**Computed values: bulk modulus, elastic constant C11 and elastic constant C13 of crystals that contain zinc**

Calculations with MACE-MPA-0 in MACE gave the bulk modulus, elastic constant C11 and elastic constant C13 of 6 crystals that contain zinc. These values are collected in the table.

| crystal | structure | bulk modulus (GPa) | C11 (GPa) | C13 (GPa) |
|---|---|---|---|---|
| Ti12Zn2TlSn | P-6m2 | 112 | 140.4 | 70 |
| Mg2ZnCdO4 | R-3m | 146 | 247.2 | 89 |
| Zn2PbS3 | P-3m1 | 71 | 90.8 | 53 |
| Zn8TeSe3S4 | P3m1 | 59 | 94.6 | 34 |
| MgZn2O3 | P6_3mc | 128 | 192.8 | 91 |
| ZnCdTe2 | I-42d | 40 | 52.5 | 34 |

In bulk modulus, Mg2ZnCdO4 leads the table with 146 GPa. ZnCdTe2 comes last with 40 GPa. Crystals with a higher bulk modulus mostly have a higher elastic constant C11 as well. Check Zn2PbS3 and Zn8TeSe3S4 for yourself. Zn2PbS3 has the higher bulk modulus (71 GPa, against 59 GPa for Zn8TeSe3S4), yet its elastic constant C11 (90.8 GPa) is lower than that of Zn8TeSe3S4 (94.6 GPa).

Some of these crystals exist only on paper. Calculations of this kind do not show which can be made.